# Computed lattice parameter a and band gap for a set of crystals of space group R-3m that contain gallium

For 10 crystals of space group R-3m that contain gallium, the lattice parameter a and band gap were calculated with rev-vdW-DF2 using CP2K 2026.2, and the results are collected in the table below.

```
crystal    a (Å)  band gap (eV)
GaIn3N4   3.2595          0.000
CaGa2     3.7763          0.000
LiGaO2    2.9482          3.650
GaAlN2    2.9519          1.968
Ga2PN     3.2787          0.000
YGaN2     3.3166          1.618
ScGaN2    3.1349          1.496
Ga2Te2Se  4.0326          0.000
GaInN2    3.1809          0.246
GaPbTe    3.9951          0.000
```

There is a broad tendency for a larger band gap to go with a smaller lattice parameter a. Compare YGaN2 with GaIn3N4: the former has the larger band gap, at 1.618 eV against 0.000 eV, but its lattice parameter a of 3.3166 Å is larger than the 3.2595 Å of GaIn3N4.